Here we gather the calculated formation energy, density and mean nearest-neighbour distance of 7 crystals that contain tin. Every value was obtained with PBE+D3(BJ) using VASP.

\begin{tabular}{lrrr}
\hline
crystal & formation energy (eV/atom) & density (g/cm³) & mean nearest-neighbour distance (Å) \\
\hline
SnPbBiP (R3m) & 0.174 & 6.304 & 2.6713 \\
Sn3TeSe3S2 (Cm) & -0.356 & 5.622 & 2.6765 \\
SnPbI6 (R3) & -0.752 & 5.521 & 2.9470 \\
VSn2Se4S2 (Cm) & -0.461 & 5.490 & 2.5493 \\
NiSnH3 (Cmcm) & 0.120 & 5.364 & 1.4391 \\
MgSnO2 (P4/nmm) & -1.886 & 5.028 & 2.0612 \\
SnP2S6 (R3) & -0.392 & 3.126 & 2.0941 \\
\hline
\end{tabular}

If we order the crystals by density, we see that those with a higher density mostly also have a larger mean nearest-neighbour distance, though not in every case. A counterexample is provided by SnPbBiP, whose density of 6.304 g/cm³ is higher than the 5.521 g/cm³ of SnPbI6, while its mean nearest-neighbour distance (2.6713 Å) is nevertheless smaller than the 2.9470 Å of SnPbI6.